Calculated elastic constant C33, elastic constant C13, bulk modulus and density for crystals that contain aluminium

We run PET-OMat-S calculations in UPET on 12 crystals that contain aluminium and collect their elastic constant C33, elastic constant C13, bulk modulus and density in the table below.

```
crystal       structure  C33 (GPa)  C13 (GPa)  bulk modulus (GPa)  density (g/cm³)
TiNbAl2Ru4       P4/mmm      349.1     145.54               213.0            8.581
AlCu2Mo          P4/mmm      183.8     144.11               164.1            7.786
Al4Ir2Ru2Mo        P3m1      204.9     131.26               158.2            8.527
Cr2AlGaO6            R3      324.9     127.07               205.4            5.002
HfTaAl3C4         P-6m2      328.8     103.39               198.7            7.801
AlGaBN3            P3m1      530.2      98.06               212.8            4.365
Al6Cu2Pt          P-3m1      173.0      71.89               101.9            5.389
La2Al3Ga3Pd4     P6/mmm      180.5      71.03               101.1            7.317
Al2B3Sb5            R3m      155.2      43.24                66.1            5.076
Al2GaTlBAs5         R3m      136.3      38.18                62.8            5.125
KAlC2O6             R-3       58.9      32.88                61.0            2.602
AlBBiAs             R3m      152.3      27.30                66.4            5.898
```

- Bulk modulus and elastic constant C33 tend to move together here: a higher bulk modulus usually comes with a higher elastic constant C33.
- Take TiNbAl2Ru4 and AlGaBN3. The bulk modulus of TiNbAl2Ru4 is higher, 213.0 GPa against 212.8 GPa, but its elastic constant C33, 349.1 GPa, is lower than that of AlGaBN3, 530.2 GPa.
- If we scan the bulk modulus column, TiNbAl2Ru4 comes out on top and KAlC2O6 ends up at the bottom.

Keep in mind that calculations like these cannot show whether every one of these crystals can be made. Some exist only on paper.